Crystals of space group I-42d and their calculated lattice parameter c and effective electron mass

I used VASP with mBEEF to calculate the lattice parameter c and effective electron mass of 7 crystals of space group I-42d, and the table lists the results.

| crystal | c (Å) | electron mass (mₑ) |
|---|---|---|
| CdSiSb2 | 12.06 | 0.043 |
| Ga2GeSe | 11.63 | 0.046 |
| Ga2GeS | 11.38 | 0.081 |
| CdSiAs2 | 10.97 | 0.082 |
| AgGaS2 | 10.59 | 0.196 |
| LiGaSe2 | 10.93 | 0.328 |
| ZnBeS2 | 10.12 | 0.420 |

The table shows a general trend of smaller effective electron masses in crystals with larger lattice parameters c. LiGaSe2 does not fit this tendency: its lattice parameter c is larger than that of AgGaS2 (10.93 Å against 10.59 Å), yet its effective electron mass is larger (0.328 mₑ against 0.196 mₑ).